**Calculated net spin moment per atom and volume per atom of crystals of space group C2/m**

This table holds calculated net spin moment per atom and volume per atom for 12 crystals of space group C2/m. The method is PBE+U, the program VASP. The mean atomic mass is not a calculated result but follows from the formula.

| crystal | net moment per atom (μB) | volume per atom (Å³) | mean atomic mass (u) |
|---|---|---|---|
| V4MnO10 | 0.467 | 12.2 | 27.9 |
| LiHf2NiF11 | 0.133 | 13.6 | 42.1 |
| BaLi4Eu2Pb8 | 0.943 | 29.6 | 141.8 |
| V2CrAu3O6 | 0.000 | 12.8 | 70.1 |
| Li3V2CrO6 | 0.000 | 9.3 | 22.6 |
| K2Cr9O19 | 0.600 | 11.9 | 28.3 |
| CsNa7Co2O6 | 0.000 | 16.6 | 31.7 |
| NaNi2O3 | 0.500 | 9.9 | 31.4 |
| Mg2Ni9O13 | 0.583 | 9.5 | 32.7 |
| CsK7Fe2O6 | 0.500 | 22.9 | 38.4 |
| VCd3Fe3O8 | 0.200 | 12.6 | 45.6 |
| Cr4Sb2O11 | 0.471 | 11.8 | 36.9 |

Here the mean atomic mass says little about the net spin moment per atom. For the 4 crystals that contain vanadium, the mean net spin moment per atom is 0.167 μB. For the rest it is 0.466 μB.